**Computed substitution energy, distance to the site's neighbours and change in volume per atom for point defects in crystals that contain zinc**

The following table gives substitution energy, distance to the site's neighbours and change in volume per atom for 10 point defects in crystals that contain zinc. The values were obtained with r2SCAN, as implemented in the unnamed plane-wave code.

| crystal | crystal structure | defect | substitution energy (eV) | mean distance to neighbours (Å) | change in volume (%) |
|---|---|---|---|---|---|
| Mg2ZnCd2S5 | Imm2 | Te-doped, cell of 30 atoms | 1.22 | 2.741 | 2.52 |
| ZnCu2GeTe4 | I-4 | Ga-doped, cell of 40 atoms | −0.98 | 2.638 | −0.38 |
| LaZnSbS | P4/nmm | Zr-doped, cell of 32 atoms | 2.05 | 2.494 | −1.48 |
| ZnAg2GeTe4 | I-4 | V-doped, cell of 32 atoms | −0.24 | 2.593 | −0.31 |
| ZnHgSeS | Pmm2 | P-doped, cell of 32 atoms | 1.66 | 2.382 | −1.00 |
| Zn2Sn2Sb3As | C2 | Bi-doped, cell of 32 atoms | 0.33 | 2.822 | 0.65 |
| Cu2ZnSnSe4 | I-42m | W-doped, cell of 32 atoms | 1.77 | 2.441 | −1.21 |
| ZnHgS2 | P6_3mc | Se-doped, cell of 32 atoms | 0.11 | 2.514 | 0.93 |
| ZnCdSeS | R3m | B-doped, cell of 32 atoms | 3.70 | 1.965 | 2.60 |
| ZnCu2GeS4 | Pmn2_1 | As-doped, cell of 32 atoms | 1.54 | 2.354 | 0.97 |

- Crystals with a larger distance to the site's neighbours mostly have a lower substitution energy.
- Zr-doped LaZnSbS does not follow this tendency: its distance to the site's neighbours is larger than that of As-doped ZnCu2GeS4 (2.494 Å compared with 2.354 Å), yet its substitution energy is higher (2.05 eV compared with 1.54 eV).
- The substitution energy ranges from −0.98 eV for Ga-doped ZnCu2GeTe4 to 3.70 eV for B-doped ZnCdSeS.
- Although the distance to the site's neighbours of Zr-doped LaZnSbS (2.494 Å) is close to that of Se-doped ZnHgS2 (2.514 Å), their substitution energy differs clearly: 2.05 eV against 0.11 eV.
- A mean substitution energy of 2.38 eV is found for the 3 crystals that contain selenium, against 0.58 eV for the remaining ones.

All defects are treated as neutral. Their energies are given for atoms exchanged with the pure elements.